Crystals of three elements compared by elastic constant C44, Poisson's ratio and transverse speed of sound

Calculations with PW91 in VASP give the elastic constant C44, Poisson's ratio and transverse speed of sound shown here. The set holds 15 crystals of three elements.

```
crystal          structure  C44 (GPa)  Poisson's ratio  transverse speed of sound (km/s)
AlB2N3               I-4m2        242           0.1963                               8.1
AlB2As3              I-4m2         83           0.2037                               4.1
ZrHf3N4              Pm-3m        121           0.2537                               3.6
Mg2AsH              P4/mmm         24           0.2322                               3.5
TiNiSn        half-Heusler         64           0.2738                               3.1
HfSiC2               P-4m2         27           0.3776                               2.5
AlGa2Sb3             I-4m2         36           0.2415                               2.4
ZrPtGe        half-Heusler         72           0.3211                               2.4
Li3AuO               Pm-3m         42           0.2415                               2.3
Na3AuO               Pm-3m         19           0.2369                               2.1
KCdCl3    cubic perovskite          9           0.3215                               2.1
RbCdCl3   cubic perovskite         11           0.3112                               2.0
SnPbTe2             P4/mmm         15           0.2365                               1.9
CsCdCl3   cubic perovskite         12           0.2975                               1.9
SiSn2Pb              P-4m2         25           0.2889                               1.8
```

Crystals with a higher transverse speed of sound mostly have a higher elastic constant C44 as well. The trend is not strict. KCdCl3 goes against this. Its transverse speed of sound is higher than that of SiSn2Pb, 2.1 km/s against 1.8 km/s. Yet its elastic constant C44 is lower: 9 GPa against 25 GPa.